# Band gap, volume per atom and density of crystals of space group P2/m that contain indium, calculated values

For 19 crystals of space group P2/m that contain indium, the band gap, volume per atom and density listed here were obtained from calculations with PBE, carried out in VASP. It should be understood that the mean atomic mass follows from the formula and is not a calculated result.

```
crystal,band gap (eV),volume per atom (Å³),density (g/cm³),mean atomic mass (u)
InAg7O4,0.40,19.180,6.738,78
GaInSe2,0.00,23.972,5.931,86
AlInCu2O4,0.94,12.199,5.664,42
InAgB4C4,0.00,11.410,4.569,31
LaAlInAu3,0.00,21.618,11.158,145
Sc6AlInN8,0.57,11.360,4.783,33
GaInTe2,0.00,28.584,6.387,110
ScInO3,1.40,12.219,5.647,42
ScAl2InN4,1.86,10.350,5.410,34
AlIn5Ni2,0.00,20.617,7.233,90
Sc7InN8,0.40,11.723,4.794,34
Al2InNi,0.00,16.964,5.566,57
In2TeS,0.38,30.024,5.383,97
Sc2AlInN4,1.43,11.201,5.332,36
GaInSnO5,1.24,13.376,5.947,48
Al5In,0.00,18.360,3.764,42
Sc2AlIn3N6,0.77,11.815,6.388,45
Li2VInO4,0.00,10.270,4.924,30
CaIn2C2,0.00,18.491,5.276,59
```

The density ranges from 3.764 g/cm³ for Al5In to 11.158 g/cm³ for LaAlInAu3. Crystals with a higher mean atomic mass tend, on the whole, to have a higher density as well. The tendency does not hold for In2TeS and Sc2AlIn3N6. With a mean atomic mass of 97 u, In2TeS lies above Sc2AlIn3N6 at 45 u, yet the density of In2TeS is lower, with 5.383 g/cm³ against 6.388 g/cm³. In2TeS is less dense than Sc2AlIn3N6 despite its heavier atoms. The reason is the larger space each atom occupies in In2TeS, 30.024 Å³ as opposed to 11.815 Å³. The same irregularity appears in the comparison of CaIn2C2 with AlInCu2O4. Here the mean atomic mass of CaIn2C2 (59 u) is higher than that of AlInCu2O4 (42 u), and yet the density of CaIn2C2 is lower, 5.276 g/cm³ against 5.664 g/cm³. The lower density of CaIn2C2 compared with AlInCu2O4 follows from its volume per atom. At 18.491 Å³ against 12.199 Å³, this outweighs the heavier atoms of CaIn2C2. Band gaps calculated with PBE are usually smaller than the measured values. It is common for PBE to overestimate volumes slightly, which leads to densities a little below the measured values.